## Computed outward shift of the neighbours, maximum shift of a host atom and gap between filled and empty levels for point defects in crystals that contain nitrogen

Using PBE as implemented in VASP, we computed the outward shift of the neighbours, maximum shift of a host atom and gap between filled and empty levels of 10 point defects in crystals that contain nitrogen. The table below summarizes these values.

<table>
<tr><th>crystal</th><th>crystal structure</th><th>defect</th><th>mean outward shift of neighbours (Å)</th><th>max. shift of a host atom (Å)</th><th>gap between filled and empty levels (eV)</th></tr>
<tr><td>Ge3N4</td><td>P6_3/m</td><td>Ge vacancy, cell of 27 atoms</td><td>0.0</td><td>0.4</td><td>0.000</td></tr>
<tr><td>Sc2AlInN4</td><td>Pmmm</td><td>In-on-Sc antisite, cell of 32 atoms</td><td>0.0</td><td>0.2</td><td>1.199</td></tr>
<tr><td>Y2Sc3InN6</td><td>Cm</td><td>Y vacancy (site 1 of 2), cell of 23 atoms</td><td>0.1</td><td>0.2</td><td>0.000</td></tr>
<tr><td>Si5GeN8</td><td>R-3m</td><td>Si vacancy (4-fold site), cell of 27 atoms</td><td>0.2</td><td>0.2</td><td>0.000</td></tr>
<tr><td>YAlIn2N4</td><td>P3m1</td><td>In vacancy (site 2 of 2), +1.5% biaxial strain in the (0001) plane, cell of 31 atoms</td><td>0.3</td><td>0.4</td><td>0.194</td></tr>
<tr><td>Si3N4</td><td>Fd-3m</td><td>Si vacancy (4-fold site), cell of 27 atoms</td><td>0.3</td><td>0.3</td><td>0.653</td></tr>
<tr><td>Sc5InN6</td><td>P2/m</td><td>In-on-Sc antisite (site 3 of 3), cell of 24 atoms</td><td>0.1</td><td>0.1</td><td>0.953</td></tr>
<tr><td>B5AsP2N2</td><td>Cm</td><td>P-on-B antisite (site 3 of 5), cell of 40 atoms</td><td>0.2</td><td>0.5</td><td>0.436</td></tr>
<tr><td>Ga5InN6</td><td>P3m1</td><td>N vacancy (site 1 of 6), cell of 35 atoms</td><td>0.0</td><td>0.1</td><td>0.000</td></tr>
<tr><td>ScAl2In3N6</td><td>P3m1</td><td>Al-on-In antisite (site 3 of 3), cell of 36 atoms</td><td>-0.2</td><td>0.3</td><td>0.903</td></tr>
</table>

The 4 crystals that contain scandium have a mean gap between filled and empty levels of 0.764 eV, while the others average 0.214 eV. The data give no clear sign that the outward shift of the neighbours depends on the gap between filled and empty levels in this set.